Computed band gap, electron affinity and surface energy across films with (110) faces

Calculations with PBE in Quantum ESPRESSO provided the band gap, electron affinity and surface energy of 7 films with (110) faces, which are summarized in the table below.

```
crystal       crystal structure    film  band gap (eV)  electron affinity (eV)  surface energy (J/m²)
GaN(110)            zinc blende  11.3 Å           1.44                   4.307                   1.71
ZnBeSe2(110)              I-42d   5.8 Å           2.16                   3.799                   0.41
GeSnSe2(110)             Cmc2_1  12.5 Å           0.94                   3.694                   0.17
CdTe(110)           zinc blende   4.7 Å           1.92                   3.489                   0.16
NaCl(110)             rock salt  10.1 Å           4.24                   1.990                   0.32
Na2ClF(110)              P4/mmm   8.0 Å           4.95                   1.749                   0.05
SrCa2F6(110)               Immm  13.0 Å           6.48                   1.383                   0.34
```

When the crystals are compared pairwise, the one with the larger electron affinity mostly has the smaller band gap. Not every pair follows the rule. For GaN(110) the electron affinity is 4.307 eV and for GeSnSe2(110) it is 3.694 eV, yet the band gap of GaN(110) (1.44 eV) is larger than that of GeSnSe2(110) (0.94 eV). The band gap ranges from 0.94 eV for GeSnSe2(110) to 6.48 eV for SrCa2F6(110).